# Calculated density and Drude plasma energy of crystals that contain copper

Here we collect the density and Drude plasma energy of 16 crystals that contain copper. The values come from calculations with PBEsol, run in the unnamed plane-wave code.

| crystal | structure | density (g/cm³) | Drude plasma energy (eV) |
|---|---|---|---|
| Al2Cu | P4/mmm | 4.1 | 7.995 |
| Al2CuAg | P4/mmm | 6.4 | 8.362 |
| Al2CuAg | Heusler | 6.4 | 7.603 |
| BaNiCu2 | R3m | 6.7 | 4.626 |
| Al2Ni3Cu | P4/mmm | 7.1 | 5.697 |
| AlCu3 | Pmmm | 7.5 | 8.501 |
| AlCu5 | P-62m | 8.1 | 7.905 |
| InCuAg2 | P-6m2 | 9.7 | 7.312 |
| CuAg2 | I4/mmm | 10.4 | 8.651 |
| Cu2Pd | I4/mmm | 10.4 | 6.574 |
| CuRh | P3m1 | 10.9 | 5.830 |
| CuRh | Pmmn | 10.9 | 5.076 |
| InCu4Au | F-43m | 11.3 | 6.931 |
| CuPt | NiAs type | 14.5 | 5.399 |
| CuAu3 | Pmm2 | 17.2 | 8.171 |
| CuPt2 | CdI2 type | 18.0 | 7.519 |

There is no clear trend between the density and the Drude plasma energy among these crystals. The lowest Drude plasma energy belongs to BaNiCu2 (4.626 eV). The highest belongs to CuAg2 (8.651 eV). The mean Drude plasma energy is 7.982 eV for the 4 crystals that contain silver. It is 6.685 eV for the remaining ones.